Calculated degrees of spin polarisation near the Fermi level of crystals that contain nickel

For 13 crystals that contain nickel, the degrees of spin polarisation near the Fermi level were calculated with r2SCAN, using VASP, and the results are collected in the following table. It should be kept in mind that the mean atomic mass is determined by the formula, not by the calculations.

| crystal | structure | degree of spin polarisation (%) | mean atomic mass (u) |
|---|---|---|---|
| Al3CoNiPt | Amm2 | 9.03 | 65.61 |
| CoNiMo2 | P3m1 | 13.77 | 77.38 |
| CoNiSn2 | Pmma | 22.74 | 88.76 |
| Fe2CoNi3Pt2 | Pmmm | 28.49 | 92.11 |
| MnNiPdPt | P2/m | 44.23 | 103.78 |
| MnAlNi2 | Heusler | 48.66 | 49.83 |
| Co2NiGe | Heusler | 52.48 | 62.30 |
| Co3Ni3Ir | R3m | 66.90 | 77.87 |
| NiPd3 | Cu3Au type | 67.52 | 94.49 |
| Co3Ni2Pt2 | I4/mmm | 68.23 | 97.76 |
| Co5Ni4 | I4/mmm | 71.06 | 58.83 |
| CoNi6Pd | P4/mmm | 72.47 | 64.69 |
| Co2NiSn | F-43m | 74.51 | 73.82 |

The degree of spin polarisation near the Fermi level and the mean atomic mass show no discernible correlation here. Whether all of these crystals can actually be made is not something calculations of this kind reveal, and several exist only on paper.